# Table of shear modulus, longitudinal speed of sound and minimum direct gap for crystals of space group Immm that contain oxygen

Using VASP 6.6.1 with PBEsol, shear modulus, longitudinal speed of sound and minimum direct gap were calculated for 16 crystals of space group Immm that contain oxygen. The table gives the results.

| crystal | shear modulus (GPa) | longitudinal speed of sound (km/s) | minimum direct gap (eV) |
|---|---|---|---|
| Si3GeO8 | 185.69 | 10.470 | 3.802 |
| Mg4CdO5 | 96.94 | 7.767 | 2.755 |
| Hf3SnO8 | 100.88 | 6.341 | 2.657 |
| Li2TiO3 | 97.37 | 8.592 | 2.396 |
| SiGe3O8 | 146.89 | 8.764 | 2.258 |
| Hf3GeO8 | 105.43 | 6.446 | 2.236 |
| NaO | 25.82 | 5.803 | 2.145 |
| Hf2GeSnO8 | 101.57 | 6.590 | 1.978 |
| Li2PtO2 | 47.29 | 4.606 | 1.877 |
| Na2TiO3 | 81.55 | 7.726 | 1.827 |
| Ti2GeSnO8 | 104.46 | 8.074 | 1.517 |
| K2TiO3 | 50.74 | 6.225 | 1.479 |
| K2PdO2 | 14.57 | 4.244 | 1.444 |
| SiSn3O8 | 90.26 | 7.127 | 1.390 |
| Li2NiO2 | 54.87 | 6.900 | 0.987 |
| GeSn3O8 | 89.80 | 6.866 | 0.886 |

Sorting by longitudinal speed of sound puts the crystals roughly, but not strictly, in order of rising shear modulus. Mg4CdO5 and Hf3GeO8 go against this: Mg4CdO5 has the higher longitudinal speed of sound (7.767 km/s against 6.446 km/s), yet its shear modulus is lower, 96.94 GPa against 105.43 GPa.

Na2TiO3 is a further exception: its longitudinal speed of sound of 7.726 km/s is higher than the 6.341 km/s of Hf3SnO8, yet its shear modulus, 81.55 GPa, is lower than that of Hf3SnO8 (100.88 GPa). Each step down the group decreases the shear modulus, as the series shows: Li2TiO3 97.37 GPa, Na2TiO3 81.55 GPa, K2TiO3 50.74 GPa. The shear modulus ranges from 14.57 GPa for K2PdO2 to 185.69 GPa for Si3GeO8.